# A table of minimum direct gap, volume per atom and density for crystals that contain tantalum

We calculated minimum direct gap, volume per atom and density for 8 crystals that contain tantalum with PBEsol, using the unnamed plane-wave code. The table gives the results. The mean atomic mass is not a calculated result. It follows directly from the formula.

```
crystal     structure  minimum direct gap (eV)  mean atomic mass (u)  volume per atom (Å³)  density (g/cm³)
LaTaSiGeO8      I-4m2                     3.23                 45.71                12.136             6.25
Mg2ScTaO6      P4/mmm                     1.72                 37.05                12.428             4.95
Ba2TaAlO6       Fm-3m                     3.65                 57.86                12.506             7.68
ScTaO4         Cmc2_1                     3.47                 48.32                12.611             6.36
Ta3VO10            Pm                     1.64                 53.84                13.321             6.71
LaTaO4           Pbca                     2.57                 63.98                13.664             7.77
LaTaO4          I-4m2                     3.01                 63.98                16.003             6.64
Ta3VO10          Amm2                     2.03                 53.84                16.281             5.49
```

A rough rule holds in this set. A higher mean atomic mass tends to come with a larger volume per atom. Treat it as a tendency only. The trend does not hold for every pair. Compare LaTaO4 (Pbca) with Ta3VO10 (Amm2). The mean atomic mass of LaTaO4 (Pbca) is 63.98 u, that of Ta3VO10 (Amm2) is 53.84 u. But the volume per atom of LaTaO4 (Pbca) is smaller, at 13.664 Å³ against 16.281 Å³.